Films with (100) faces and their surface energy, ionisation energy, minimum direct gap and electron affinity

This section treats 8 films with (100) faces. The table gives their surface energy, ionisation energy, minimum direct gap and electron affinity, each computed with r2SCAN in GPAW.

```json
[
  {"crystal": "KMgBi(100)", "crystal structure": "P4/nmm", "film": "4.9 Å", "surface energy (J/m²)": 0.390, "ionisation energy (eV)": 3.1, "minimum direct gap (eV)": 1.101, "electron affinity (eV)": 1.989},
  {"crystal": "PdP2(100)", "crystal structure": "C2/c", "film": "5.9 Å", "surface energy (J/m²)": 0.986, "ionisation energy (eV)": 5.1, "minimum direct gap (eV)": 0.291, "electron affinity (eV)": 4.904},
  {"crystal": "Hg3Te2Se(100)", "crystal structure": "I-4m2", "film": "4.5 Å", "surface energy (J/m²)": 0.136, "ionisation energy (eV)": 5.3, "minimum direct gap (eV)": 1.291, "electron affinity (eV)": 3.991},
  {"crystal": "Cs2PdI6(100)", "crystal structure": "I4/mmm", "film": "18.5 Å", "surface energy (J/m²)": 0.129, "ionisation energy (eV)": 6.2, "minimum direct gap (eV)": 0.687, "electron affinity (eV)": 5.488},
  {"crystal": "HfO2(100)", "crystal structure": "I4_1/amd", "film": "6.0 Å", "surface energy (J/m²)": 1.258, "ionisation energy (eV)": 6.7, "minimum direct gap (eV)": 4.748, "electron affinity (eV)": 2.156},
  {"crystal": "SiO2(100)", "crystal structure": "I4_1/amd", "film": "7.0 Å", "surface energy (J/m²)": 1.321, "ionisation energy (eV)": 7.4, "minimum direct gap (eV)": 5.572, "electron affinity (eV)": 2.105},
  {"crystal": "HfSnO4(100)", "crystal structure": "Cmmm", "film": "13.5 Å", "surface energy (J/m²)": 1.178, "ionisation energy (eV)": 7.8, "minimum direct gap (eV)": 2.183, "electron affinity (eV)": 5.720},
  {"crystal": "SnO2(100)", "crystal structure": "rutile", "film": "7.3 Å", "surface energy (J/m²)": 1.474, "ionisation energy (eV)": 8.3, "minimum direct gap (eV)": 2.353, "electron affinity (eV)": 6.155}
]
```

As a rule, though not without exception, the crystals with the higher surface energy also show the larger minimum direct gap. One exception concerns PdP2(100) and Hg3Te2Se(100): PdP2(100) has the higher surface energy, 0.986 J/m² compared with 0.136 J/m², but its minimum direct gap, 0.291 eV, is smaller than the 1.291 eV of Hg3Te2Se(100). The mean surface energy is 1.308 J/m² among the 4 crystals that contain oxygen and 0.410 J/m² among the others.